### Crystals of the WC type: lattice parameter c and Fermi velocity

The table below lists the lattice parameter c and Fermi velocity of 6 crystals of the WC type, all calculated with LDA in SIESTA.

| crystal | c (Å) | mean Fermi velocity (×10⁵ m/s) |
|---|---|---|
| CrN | 2.56 | 3.605 |
| TaP | 3.29 | 4.063 |
| MoN | 2.82 | 6.427 |
| WN | 2.86 | 7.390 |
| InAg | 4.54 | 11.693 |
| AlSb | 4.92 | 12.481 |

In general, the Fermi velocity is higher where the lattice parameter c is larger, with some exceptions. The comparison of TaP with MoN runs against this pattern. Although TaP has a larger lattice parameter c (3.29 Å versus 2.82 Å), its Fermi velocity of 4.063 ×10⁵ m/s is lower than that of MoN (6.427 ×10⁵ m/s).

Of the crystals listed, 3 contain nitrogen. Their mean Fermi velocity is 5.807 ×10⁵ m/s, while the mean for all others is 9.412 ×10⁵ m/s. In the series CrN 3.605 ×10⁵ m/s, MoN 6.427 ×10⁵ m/s, WN 7.390 ×10⁵ m/s, only one element changes, moving down a group of the periodic table, and the Fermi velocity rises at each step. In this set, AlSb stands at the top in Fermi velocity, with 12.481 ×10⁵ m/s, and CrN at the bottom, with 3.605 ×10⁵ m/s.